**Elastic constant C33, elastic constant C11, elastic constant C44 and band gap for a set of crystals that contain lead**

Here we look at 8 crystals that contain lead. Their elastic constant C33, elastic constant C11, elastic constant C44 and band gap were calculated in the unnamed plane-wave code with PBEsol, and the table below shows the results. Whether all of these crystals can be made is not something these calculations reveal, and some exist only on paper.

```
crystal	C33 (GPa)	C11 (GPa)	C44 (GPa)	band gap (eV)
ZrAl2PbO6 (P4/mmm)	347.1	364.4	136.99	1.82
Ti2SnPbO6 (P4/mmm)	319.2	318.7	95.13	1.20
SnPb3O6 (R-3)	157.1	190.4	51.20	0.86
Ba4PbO5 (I4/m)	141.6	138.9	33.15	2.09
Si3Ge6SnPb2 (P31m)	129.4	98.7	27.85	0.00
Cu2PbS2 (I4/mmm)	123.0	136.5	22.21	0.00
Pb2TeSe (R-3m)	69.6	85.7	46.36	0.41
LiPbAs (P4_2/mmc)	45.3	66.0	4.59	0.00
```

Compare Ba4PbO5 and Cu2PbS2: their elastic constant C11 is almost the same (138.9 GPa and 136.5 GPa), but their band gap clearly differs, 2.09 eV against 0.00 eV. There is a general tendency in the table for the band gap to increase as the elastic constant C11 increases. Contrary to this tendency, Ti2SnPbO6 has a higher elastic constant C11 than Ba4PbO5 (318.7 GPa against 138.9 GPa), while its band gap is smaller (1.20 eV against 2.09 eV). For the 4 crystals in the table that contain oxygen, the band gap averages 1.49 eV. The other crystals have a mean band gap of 0.10 eV.